For 8 crystals of space group Imm2, MACE-MPA-0 calculations in MACE yield the formation energy, longitudinal speed of sound and bulk modulus shown in the table.

| crystal | formation energy (eV/atom) | longitudinal speed of sound (km/s) | bulk modulus (GPa) |
|---|---|---|---|
| Cd3TeSeS | -0.5711 | 3.380 | 40.76 |
| AlGaInAs3 | -0.3428 | 4.540 | 62.12 |
| In3Ag2Au3Pd4 | -0.3182 | 3.466 | 108.90 |
| Hf3Sn3N8 | -0.7086 | 5.402 | 163.52 |
| ZnAl2Ga2CdO8 | -2.2538 | 6.833 | 164.59 |
| Zr3MoN2 | -1.0337 | 6.095 | 172.26 |
| VMoP2 | -0.7253 | 7.684 | 197.13 |
| NbWMoSi6 | -0.4433 | 7.938 | 236.69 |

NbWMoSi6 has the highest bulk modulus in the table, at 236.69 GPa, and Cd3TeSeS the lowest, at 40.76 GPa. In general, where the longitudinal speed of sound is higher, the bulk modulus is higher too. The trend fails for AlGaInAs3 against In3Ag2Au3Pd4: AlGaInAs3 leads in longitudinal speed of sound (4.540 km/s against 3.466 km/s), but its bulk modulus is lower (62.12 GPa against 108.90 GPa). Crystals that contain molybdenum, 3 in all, average 202.03 GPa in bulk modulus, against 107.98 GPa for the remainder.